For 7 crystals of space group P31m, the formation energy and band gap were computed with PBEsol using Quantum ESPRESSO 7.5, and the results are collected in the following table. Unlike the other columns, the mean atomic mass is obtained directly from the composition.

| crystal | formation energy (eV/atom) | band gap (eV) | mean atomic mass (u) |
|---|---|---|---|
| Sc6Al3Ga2BN12 | −1.319 | 2.280 | 27.9 |
| Sc2Al3InN6 | −1.250 | 2.583 | 30.8 |
| Sc5AlN6 | −1.827 | 0.605 | 28.0 |
| WMoSiC | −0.119 | 0.000 | 80.0 |
| Ga3InSb2N6 | 0.049 | 0.000 | 54.3 |
| TaWCN | −0.703 | 0.000 | 97.7 |
| GaIn5N6 | −0.125 | 0.000 | 60.7 |

Of the crystals listed, Ga3InSb2N6 has the highest formation energy, 0.049 eV/atom, and Sc5AlN6 has the lowest formation energy, −1.827 eV/atom. When the crystals are compared in pairs, the one with the larger band gap usually has the lower formation energy. Compare Sc2Al3InN6 and Sc5AlN6: the band gap is larger for Sc2Al3InN6 (2.583 eV against 0.605 eV), whereas the formation energy of Sc2Al3InN6 is higher (−1.250 eV/atom against −1.827 eV/atom). This does not follow the tendency. It cannot be concluded from these calculations that all of the crystals can be prepared, and some of them exist only on paper.